Computed band gap and volume per atom for crystals of space group P2_1/m that contain nitrogen

This table gathers 10 crystals of space group P2_1/m that contain nitrogen and gives the band gap and volume per atom of each, as PBEsol predicts them in Quantum ESPRESSO 7.5.

| crystal | band gap (eV) | volume per atom (Å³) |
|---|---|---|
| BaCSNCl | 3.9 | 22.626 |
| BaCSIN | 3.3 | 25.927 |
| Hf3TiN4 | 0.0 | 10.930 |
| Zr2TiN3 | 0.0 | 10.999 |
| YSc2N3 | 0.0 | 12.198 |
| ZrNbMoN3 | 0.0 | 10.576 |
| Nb2CrMoN2 | 0.0 | 11.528 |
| Ga2InN3 | 0.0 | 12.477 |
| HfTaNbN3 | 0.0 | 10.826 |
| ZrHfCN | 0.0 | 12.051 |

The volume per atom ranges from 10.576 Å³ for ZrNbMoN3 up to 25.927 Å³ for BaCSIN. Where the volume per atom is larger, the band gap tends to be larger too. Compare BaCSIN with BaCSNCl. The volume per atom is larger for BaCSIN, 25.927 Å³ against 22.626 Å³, and still the band gap of BaCSIN is smaller: 3.3 eV against 3.9 eV. On average, the volume per atom comes to 20.201 Å³ for the 3 crystals that contain carbon and to 11.362 Å³ for the rest. Band gaps from PBEsol usually come out smaller than measured ones.